Substitution energy and density of states near the Fermi level across a set of point defects in crystals that contain tantalum

Each row of the table is one of 9 point defects in crystals that contain tantalum, and the columns give the substitution energy and density of states near the Fermi level. These values were obtained by calculation with PBE in SIESTA.

```
crystal	crystal structure	defect	substitution energy (eV)	DOS within 0.4 eV of the Fermi level (states/eV per atom)
TaNb3Al12	Pmmm	Ti-doped, cell of 32 atoms	0.07	0.21
TiTaNbSi6	P2	In-doped, cell of 36 atoms	1.93	0.29
Ta2WMoN4	P-6m2	Hf-doped, cell of 32 atoms	-2.82	0.31
TaB2	P6/mmm	Nb-doped, +0.75% biaxial strain in the (0001) plane, cell of 24 atoms	-0.29	0.32
TaSiC2	P6_3mc	Al-doped, cell of 32 atoms	-0.35	0.33
Ta2AlMoN2	P4mm	F-doped, cell of 24 atoms	0.68	0.48
TiTaAl4	Imma	Si-doped, cell of 24 atoms	0.11	0.48
TiTaAl2	P2/m	Ge-doped, cell of 36 atoms	-0.15	0.86
TaCo2Ir	P4/mmm	Pd-doped, cell of 32 atoms	0.59	0.91
```

The density of states near the Fermi level and the substitution energy do not follow each other in any clear way across these crystals. These are neutral defects. Their energies are for exchanging atoms with the pure elements.